The table below lists mean nearest-neighbour distance, band gap and surface energy for 10 films with (11-20) faces that contain bismuth. All values were calculated at the PBE level with VASP.

\begin{tabular}{lrrrrr}
\hline
crystal & crystal structure & film & mean nearest-neighbour distance (Å) & band gap (eV) & surface energy (J/m²) \\
\hline
NaBiF4(11-20) & R-3m & 8.2 Å & 2.262 & 4.3 & 0.233 \\
TlBiSe2(11-20) & R-3m & 4.3 Å & 2.820 & 1.6 & 0.178 \\
Mg3Bi2(11-20) & P-3m1 & 4.7 Å & 2.916 & 1.0 & 0.339 \\
KBiS2(11-20) & R-3m & 6.2 Å & 2.883 & 0.9 & 0.501 \\
Bi4Te3(11-20) & R-3m & 8.9 Å & 2.990 & 0.2 & 0.355 \\
Bi(11-20) & R-3m & 9.2 Å & 3.067 & 0.0 & 0.308 \\
TlBiS2(11-20) & R-3m & 6.2 Å & 2.877 & 0.0 & 0.500 \\
Pd2BiSb(11-20) & P-6m2 & 8.4 Å & 2.722 & 0.0 & 0.664 \\
Mn2BiSb(11-20) & P-6m2 & 4.2 Å & 2.679 & 0.0 & 0.612 \\
NiPdBiSb(11-20) & P3m1 & 8.3 Å & 2.599 & 0.0 & 0.712 \\
\hline
\end{tabular}

NiPdBiSb(11-20) has the highest surface energy in this set (0.712 J/m²). The lowest value is that of TlBiSe2(11-20) (0.178 J/m²). In general, the band gap is smaller where the surface energy is higher. The relation is a tendency, not a rule. A counterexample is KBiS2(11-20) against Bi(11-20): its surface energy is higher (0.501 J/m² against 0.308 J/m²), but its band gap of 0.9 eV is larger than the 0.0 eV of Bi(11-20).